## Antimony-doped crystals: distance to the site's neighbours and change in volume per atom

We calculated the distance to the site's neighbours and change in volume per atom of 7 antimony-doped crystals. The method was PBEsol. The program was VASP 6.6.1. The results are collected in the table below.

```
crystal,crystal structure,defect,mean distance to neighbours (Å),change in volume (%)
Mn2P,P-62m,"Sb-doped, cell of 27 atoms",2.4897,4.3
Se,P3_221,"Sb-doped, cell of 27 atoms",2.6579,-0.2
Si3SnC4,P3m1,"Sb-doped, cell of 32 atoms",2.1162,2.9
KBiF6,P4_2/mcm,"Sb-doped, cell of 32 atoms",1.9092,-1.2
GaInSe2,P4/mmm,"Sb-doped, cell of 32 atoms",2.8658,0.7
SiGe7,P3m1,"Sb-doped, cell of 32 atoms",2.6306,2.3
MgCdSe2,I-42d,"Sb-doped, cell of 32 atoms",2.7698,1.4
```

The change in volume per atom is largest for Sb-doped Mn2P. Its value is 4.3 %. The change in volume per atom is smallest for Sb-doped KBiF6. Its value is -1.2 %. Next, compare the change in volume per atom with the distance to the site's neighbours. In this table, the two show no clear relation.